Band gaps across a set of crystals of space group P2_1/m that contain selenium

For 6 crystals of space group P2_1/m that contain selenium, we calculated the band gaps with HSE06@PBE in GPAW, and the results are listed in the table. The structures used here had already been relaxed with another method, r2SCAN. The mean atomic mass follows from the formula of each crystal and was not calculated.

```
crystal      band gap (eV)  mean atomic mass (u)
CdPb3Te2Se2           0.87                   143
ZrHfSe4               1.47                    98
Ba2GeTe2Se2           1.55                   109
Ba2GeSe2S2            2.71                    81
CsLuSeS               2.75                   105
Rb2Li2SeS             3.47                    49
```

Here band gap and mean atomic mass tend to go in opposite directions: where the band gap is larger, the mean atomic mass is mostly lower. The tendency does not hold everywhere. Take Ba2GeTe2Se2 and ZrHfSe4: Ba2GeTe2Se2 has the larger band gap, 1.55 eV against 1.47 eV, but its mean atomic mass of 109 u is higher than the 98 u of ZrHfSe4.